The table below lists the density of states near the Fermi level and change in volume per atom of 10 point defects in crystals that contain silicon, and every value in it was calculated with PBE in VASP 6.6.1.

```
crystal,crystal structure,defect,DOS within 0.4 eV of the Fermi level (states/eV per atom),change in volume (%)
LaSi,Cmcm,12.5% Zr,0.70,-3.97
YbScSi2,Amm2,"6.25% Ga, +0.75% biaxial strain in the (100) plane",0.58,0.43
IrRuSi4,P4/mmm,"Co-doped, cell of 24 atoms",0.47,-1.89
TiSi,Pnma,25% Ta,0.45,0.57
Zr2SiGe,P2_1/m,25% Nb,0.40,-3.19
Co2PdPtSi2,P-4m2,25% Cu,0.36,1.59
TaSiC2,P6_3mc,"Ga-doped, cell of 32 atoms",0.32,1.16
CoNi3Si8,R-3m,12.5% As,0.32,3.96
Ni3PdSi4,Pm,16.7% Pt,0.31,3.18
CoNiSi4,R-3m,12.5% Al,0.27,1.48
```

The density of states near the Fermi level and the change in volume per atom generally move in opposite directions here: where the density of states near the Fermi level is higher, the change in volume per atom is usually smaller. The comparison of CoNi3Si8 with 12.5% As with CoNiSi4 with 12.5% Al goes against the trend. Although CoNi3Si8 with 12.5% As has the higher density of states near the Fermi level of the two, 0.32 states/eV per atom rather than 0.27 states/eV per atom, its change in volume per atom is larger: 3.96 % against 1.48 %. Among the crystals listed, 3 contain nickel. Their density of states near the Fermi level averages 0.30 states/eV per atom, compared with 0.47 states/eV per atom for the others. Of all the crystals listed, LaSi with 12.5% Zr has the highest density of states near the Fermi level (0.70 states/eV per atom) and CoNiSi4 with 12.5% Al the lowest (0.27 states/eV per atom).